### Calculation record: longitudinal speed of sound and Young's modulus of crystals that contain chlorine

Calculations with PBEsol in VASP 6.6.1 gave the longitudinal speed of sound and Young's modulus of 10 crystals that contain chlorine, which the table reports.

| crystal | longitudinal speed of sound (km/s) | Young's modulus (GPa) |
|---|---|---|
| Li3BrCl2 (I4/mmm) | 4.749 | 53 |
| La2Br5Cl (Pm) | 3.292 | 43 |
| Li4H8Br3ClO4 (Pm) | 4.319 | 40 |
| CsKCd2Cl6 (Fm-3m) | 3.932 | 40 |
| KNaCl2 (P4/mmm) | 4.229 | 30 |
| K3AgCl4 (Pm-3m) | 3.715 | 28 |
| CsSnCl3 (cubic perovskite) | 3.349 | 28 |
| K2PtCl6 (Fm-3m) | 2.771 | 21 |
| CsAuCl3 (I4/mmm) | 2.291 | 19 |
| Rb2PbCl6 (Fm-3m) | 2.419 | 17 |

Ordering the crystals by longitudinal speed of sound shows that the Young's modulus is generally higher where the longitudinal speed of sound is higher. KNaCl2 and La2Br5Cl depart from this tendency. The longitudinal speed of sound of KNaCl2 is higher (4.229 km/s against 3.292 km/s), but its Young's modulus is lower (30 GPa against 43 GPa). In the table, the longitudinal speed of sound of Li3BrCl2 (4.749 km/s) is the highest, and that of CsAuCl3 (2.291 km/s) the lowest.